Crystals of three elements: calculated Fermi velocity, minimum optical phonon frequency and density

For 6 crystals of three elements, the Fermi velocity, minimum optical phonon frequency and density were obtained from PBEsol calculations in the unnamed code and are collected in the following table. The mean atomic mass in the table is not a result of the calculations but follows directly from the chemical formula.

\begin{tabular}{lrrrrr}
\hline
crystal & structure & mean Fermi velocity (×10⁵ m/s) & mean atomic mass (u) & min. optical phonon at Γ (cm⁻¹) & density (g/cm³) \\
\hline
ZrTiNi2 & Heusler & 3.14 & 64 & 43.4 & 7.3 \\
SrZn2Ag & P4/mmm & 5.13 & 82 & 87.9 & 6.5 \\
NbGa2Ru & I-4m2 & 3.92 & 83 & 100.5 & 9.3 \\
CuPd2Sb & P3m1 & 5.22 & 100 & 67.6 & 10.1 \\
Ta2AsP & P-6m2 & 3.23 & 117 & 154.6 & 12.0 \\
NbW2Mo & Pmmm & 7.68 & 139 & 154.6 & 14.5 \\
\hline
\end{tabular}

A tendency for the density to be higher in crystals whose mean atomic mass is higher can be seen in the table. A deviation is observed for SrZn2Ag compared with ZrTiNi2. Its mean atomic mass is higher (82 u against 64 u), but its density (6.5 g/cm³) is lower than that of ZrTiNi2 (7.3 g/cm³). The lower density of SrZn2Ag compared with ZrTiNi2 arises entirely from the larger volume per atom of SrZn2Ag, 20.7 Å³ against 14.5 Å³. The heavier atoms of SrZn2Ag are outweighed by this difference in volume, as the density equals the mean atomic mass over the volume per atom.